**Calculated mean nearest-neighbour distance and surface energy for films with (001) faces that contain sulfur**

The table below lists 13 films with (001) faces that contain sulfur with their mean nearest-neighbour distance and surface energy, all calculated with PET-OMAD-S in UPET 0.3.1.

| crystal | crystal structure | film | mean nearest-neighbour distance (Å) | surface energy (J/m²) |
|---|---|---|---|---|
| KSbS2(001) | C2/c | 11.7 Å | 2.6014 | 0.184 |
| Sn4S5(001) | I4/m | 8.3 Å | 2.6549 | 0.292 |
| LuS(001) | rock salt | 8.0 Å | 2.5856 | 0.294 |
| SnPb2S3(001) | Immm | 12.4 Å | 2.7346 | 0.358 |
| MgS(001) | rock salt | 15.7 Å | 2.5570 | 0.450 |
| CaS(001) | rock salt | 8.5 Å | 2.7849 | 0.475 |
| Cu2S(001) | P4_32_12 | 10.4 Å | 2.2162 | 0.587 |
| ReTeS(001) | F-43m | 5.1 Å | 2.4363 | 0.601 |
| ScS(001) | rock salt | 12.9 Å | 2.5232 | 0.605 |
| GaInS3(001) | C2/m | 21.0 Å | 2.3405 | 0.719 |
| PdSeS(001) | P2_1/c | 11.4 Å | 2.2672 | 0.733 |
| CuAsS(001) | Pnma | 8.2 Å | 2.1968 | 1.040 |
| RuSbS(001) | P2_1/c | 11.5 Å | 2.3642 | 1.125 |

There is a general tendency for the surface energy to be lower in crystals whose mean nearest-neighbour distance is larger. Compare CaS(001) with KSbS2(001). Although the mean nearest-neighbour distance of CaS(001) (2.7849 Å) is larger than that of KSbS2(001) (2.6014 Å), the surface energy of CaS(001) (0.475 J/m²) is higher than that of KSbS2(001) (0.184 J/m²). The highest surface energy in the table belongs to RuSbS(001) (1.125 J/m²). The lowest surface energy belongs to KSbS2(001) (0.184 J/m²).